The table lists 13 point defects in crystals that contain copper with their density of states near the Fermi level and distance to the site's neighbours, calculated with r2SCAN in VASP 6.6.1.

```
crystal       crystal structure                      defect  DOS within 0.4 eV of the Fermi level (states/eV per atom)  mean distance to neighbours (Å)
AlCu                       C2/m                      20% Zn                                                      0.211                             2.63
LaCu2Si2                 I4/mmm  Ge-doped, cell of 25 atoms                                                      0.271                             2.50
Cu3Sn                  P6_3/mmc                    5.56% Pt                                                      0.272                             2.74
SrCu2Sb2                 P4/nmm                    12.5% Cd                                                      0.272                             2.75
Cu2Sb                    P4/nmm  Bi-doped, cell of 24 atoms                                                      0.273                             2.83
Li2CuSn                   F-43m                    12.5% Ni                                                      0.278                             2.67
Al2Cu                    I4/mcm                    6.25% Cd                                                      0.322                             2.68
MgCuSi                    P-62m                    11.1% Mn                                                      0.343                             2.93
Cu2NF                     P-4m2                     12.5% O                                                      0.360                             1.98
BaCuO2                     Cmcm                       25% N                                                      0.451                             1.83
Ti3Ta3Cu2Ru4              P-3m1                    16.7% Sc                                                      0.489                             2.91
ZnCuO2                     P3m1                      25% Ga                                                      0.527                             1.87
YCu                   CsCl type                    12.5% La                                                      0.660                             3.10
```

The density of states near the Fermi level ranges from 0.211 states/eV per atom for AlCu with 20% Zn to 0.660 states/eV per atom for YCu with 12.5% La. In this set, the density of states near the Fermi level and the distance to the site's neighbours appear unrelated.